For 7 films that contain antimony we computed the surface energy and density of states near the Fermi level with PBE in GPAW, and the results are collected in the table.

\begin{tabular}{lrrrr}
\hline
crystal & crystal structure & film & surface energy (J/m²) & DOS within 0.2 eV of the Fermi level (states/eV per atom) \\
\hline
Bi3Sb(010) & Cm & 4.5 Å & 0.2 & 0.3 \\
InNi4Sb(11-20) & P-6m2 & 8.6 Å & 1.0 & 0.8 \\
YSb(001) & rock salt & 9.3 Å & 0.5 & 0.1 \\
LaPd2Sb2(100) & P4/nmm & 9.4 Å & 0.7 & 0.6 \\
TiSb2(101) & I4/mcm & 6.6 Å & 0.9 & 0.7 \\
PdBiSb(010) & P-1 & 10.9 Å & 0.4 & 0.5 \\
ScSb(001) & rock salt & 11.8 Å & 0.5 & 0.2 \\
\hline
\end{tabular}

InNi4Sb(11-20) has the highest density of states near the Fermi level in the table, at 0.8 states/eV per atom, and YSb(001) has the lowest density of states near the Fermi level, at 0.1 states/eV per atom. Most crystals with a higher surface energy also show a higher density of states near the Fermi level, but this holds as a tendency rather than a rule. An example that breaks the trend is YSb(001), which has a higher surface energy than Bi3Sb(010) (0.5 J/m² and 0.2 J/m²) but a density of states near the Fermi level that is lower (0.1 states/eV per atom and 0.3 states/eV per atom).